Calculated values of minimum direct gaps for crystals that contain iodine

The table lists the minimum direct gaps of 10 crystals that contain iodine, calculated with MS2 in GPAW. The crystal structures had been relaxed with PBEsol before these calculations. The mean atomic mass column followed directly from each formula and was not calculated.

\begin{tabular}{lrrr}
\hline
crystal & structure & minimum direct gap (eV) & mean atomic mass (u) \\
\hline
CsRbSiI5Br & Imm2 & 0.584 & 106.76 \\
Cs2CdPbI6 & Fm-3m & 2.005 & 134.68 \\
InI & Cmcm & 1.075 & 120.86 \\
Mg2AsI & R3m & 1.329 & 62.61 \\
MgScTe2I & I-4m2 & 1.202 & 90.27 \\
CsSrI3 & cubic perovskite & 4.684 & 120.25 \\
MgScSe2I & I-4m2 & 2.255 & 70.82 \\
NaIF2 & R-3m & 3.296 & 46.97 \\
CaZnAsI & Pmm2 & 1.741 & 76.82 \\
PbI2 & rutile & 2.354 & 153.67 \\
\hline
\end{tabular}

Across the table, the minimum direct gap ranged from 0.584 eV for CsRbSiI5Br to 4.684 eV for CsSrI3. No clear relation between the mean atomic mass and the minimum direct gap appeared in this table. InI and CsSrI3 had nearly the same mean atomic mass (120.86 u and 120.25 u) but clearly different minimum direct gaps (1.075 eV and 4.684 eV).